## Effective hole mass and energy above the bulk of sheets that contain sulfur

For 16 sheets that contain sulfur, we calculated the effective hole mass and energy above the bulk with PBE+D3(BJ) in VASP, and the results are collected in the table below.

| crystal | form | hole mass (mₑ) | energy above the bulk (J/m²) |
|---|---|---|---|
| WMoSe3S | single layer | 0.54 | 0.56 |
| In3Se2S | 2 layers | 6.49 | 0.30 |
| PtS2 | 2 layers | 0.50 | 0.61 |
| HfTiS4 | single layer | 0.19 | 0.45 |
| ZrHf2Se4S2 | single layer | 0.18 | 0.42 |
| Ga5InSe4S2 | 2 layers | 3.88 | 0.30 |
| Sb2Te2S | single layer | 0.33 | 0.48 |
| WMo2Se4S2 | 2 layers | 1.16 | 0.57 |
| SiPbCS | 2 layers | 0.46 | 0.24 |
| W3TeS5 | single layer | 0.49 | 0.55 |
| WMo2S6 | 2 layers | 1.06 | 0.56 |
| W2MoSe2S4 | 2 layers | 0.97 | 0.58 |
| Hf3SeS5 | single layer | 0.23 | 0.39 |
| Sn3Se5S | 2 layers | 0.37 | 0.36 |
| Sn4SeS7 | 2 layers | 0.43 | 0.34 |
| Sn3SeS5 | single layer | 0.44 | 0.32 |

Within this set, the effective hole mass shows no evident dependence on the energy above the bulk. In3Se2S shows the largest effective hole mass in the set, 6.49 mₑ, and ZrHf2Se4S2 the smallest, 0.18 mₑ.